Values of defect formation energy, maximum atomic spin moment and maximum gap near the Fermi level are given for 10 point defects in crystals that contain magnesium. They were obtained from r2SCAN calculations run in VASP.

```
crystal     crystal structure                                      defect  defect formation energy (eV)  max. spin moment of an atom (μB)  max. gap near the Fermi level (eV)
MgS                      P3m1  Mg vacancy (site 3 of 8), cell of 63 atoms                           6.3                               0.4                                2.97
Mg2VO3                   Immm   O vacancy (site 2 of 2), cell of 47 atoms                           6.5                               2.5                                2.11
MgTiO3                      –  Mg-on-Ti antisite, sheet, cell of 30 atoms                           7.1                               0.3                                3.20
NaMgF3                   Pnma   F vacancy (4-fold site), cell of 39 atoms                           7.3                               0.0                                5.66
Mg2ZnHgO4                Amm2                Zn vacancy, cell of 31 atoms                           6.0                               0.3                                1.22
Mg2ZnO3                 P-3m1                Zn vacancy, cell of 23 atoms                           6.0                               0.2                                4.18
Mg4ZnO5                  R-3m                Zn vacancy, cell of 39 atoms                           6.0                               0.2                                4.50
MgO2                     Pa-3                Mg vacancy, cell of 23 atoms                           8.9                               0.2                                3.94
MgZn5O6                    R3  Zn vacancy (site 2 of 3), cell of 23 atoms                           6.3                               0.3                                1.82
Mg3In2SiO8                 Cm  In vacancy (site 1 of 2), cell of 27 atoms                           9.5                               0.6                                2.32
```

The table shows a broad inverse relation between maximum gap near the Fermi level and maximum atomic spin moment: a larger maximum gap near the Fermi level usually accompanies a smaller maximum atomic spin moment. Counter to this, the In vacancy in Mg3In2SiO8 combines a larger maximum gap near the Fermi level than the Zn vacancy in Mg2ZnHgO4 (2.32 eV against 1.22 eV) with a larger maximum atomic spin moment (0.6 μB against 0.3 μB). Another exception concerns the Mg vacancy in MgS and the Zn vacancy in MgZn5O6. Although the Mg vacancy in MgS has a larger maximum gap near the Fermi level than the Zn vacancy in MgZn5O6 (2.97 eV against 1.82 eV), its maximum atomic spin moment is larger: 0.4 μB against 0.3 μB. Of the crystals listed, the O vacancy in Mg2VO3 has the largest maximum atomic spin moment (2.5 μB) and the F vacancy in NaMgF3 the smallest (0.0 μB).